Calculated distance to the site's neighbours, substitution energy and change in volume per atom of vanadium-doped crystals

The distance to the site's neighbours, substitution energy and change in volume per atom of 12 vanadium-doped crystals are shown below. They were computed with the unnamed plane-wave code at the r2SCAN level.

| crystal | crystal structure | defect | mean distance to neighbours (Å) | substitution energy (eV) | change in volume (%) |
|---|---|---|---|---|---|
| SrSnO3 | Imma | V-doped, cell of 30 atoms | 1.960 | −2.236 | −2.132 |
| TaNb3C3 | R3m | V-doped, cell of 28 atoms | 2.018 | 0.415 | −1.019 |
| YNbN2 | P6_3/mmc | V-doped, cell of 32 atoms | 2.232 | 1.224 | −0.893 |
| TaW | P2/m | V-doped, cell of 32 atoms | 2.745 | 0.087 | −0.791 |
| AuSn | NiAs type | V-doped, cell of 32 atoms | 2.828 | 0.657 | −0.681 |
| W3Si5Ge | Fmm2 | V-doped, cell of 27 atoms | 2.594 | −0.387 | −0.620 |
| TiS | NiAs type | V-doped, cell of 36 atoms | 2.450 | 1.193 | −0.589 |
| W2MoSi4Ge2 | Fmm2 | V-doped, cell of 27 atoms | 2.611 | −0.338 | −0.579 |
| PtMo3 | Pm-3n | V-doped, cell of 32 atoms | 2.884 | −0.534 | −0.358 |
| CrIr3 | Cu3Au type | V-doped, cell of 32 atoms | 2.689 | −0.984 | 0.045 |
| GaP | zinc blende | V-doped, cell of 54 atoms | 2.370 | 0.635 | 0.194 |
| GaN | wurtzite | V-doped, cell of 48 atoms | 1.980 | 0.008 | 0.350 |

No clear link between the substitution energy and the change in volume per atom appears in these data. Of the crystals in the table, V-doped YNbN2 has the highest substitution energy, at 1.224 eV. V-doped SrSnO3 has the lowest, at −2.236 eV.

All defects here are neutral, and their energies refer to atoms exchanged with the pure elements.